# Mean nearest-neighbour distance and minimum direct gap for films with (110) faces

The mean nearest-neighbour distance and minimum direct gap given below for 10 films with (110) faces were obtained from PBEsol calculations performed with VASP.

| crystal | crystal structure | film | mean nearest-neighbour distance (Å) | minimum direct gap (eV) |
|---|---|---|---|---|
| Li2ClF(110) | P4/mmm | 7.1 Å | 2.13 | 6.2 |
| SiO2(110) | C222_1 | 4.3 Å | 1.63 | 5.5 |
| Li2S(110) | antifluorite | 12.0 Å | 2.41 | 3.5 |
| Ta2O5(110) | Cmmm | 3.7 Å | 1.89 | 2.9 |
| HfTiO4(110) | I4_1md | 7.1 Å | 1.90 | 2.6 |
| Na2Ag5Br7(110) | – | 14 Å, Na at the surface | 2.81 | 1.4 |
| BeSiAs2(110) | I-42d | 7.5 Å | 2.25 | 1.0 |
| BaPbTe2(110) | – | 10 Å, Pb at the surface | 3.20 | 0.9 |
| ZnSnAs2(110) | I-42d | 8.3 Å | 2.48 | 0.8 |
| In5Sb3P2(110) | – | 12 Å, P at the surface | 2.68 | 0.3 |

Li2ClF(110) shows the largest minimum direct gap of all entries, 6.2 eV. At the other end of the range lies In5Sb3P2(110), with 0.3 eV. There is a general tendency for the minimum direct gap to decrease as the mean nearest-neighbour distance increases. A comparison of Li2ClF(110) and Ta2O5(110) runs against this tendency. Li2ClF(110) has the larger mean nearest-neighbour distance of the two (2.13 Å against 1.89 Å), while its minimum direct gap (6.2 eV) is larger than that of Ta2O5(110) (2.9 eV).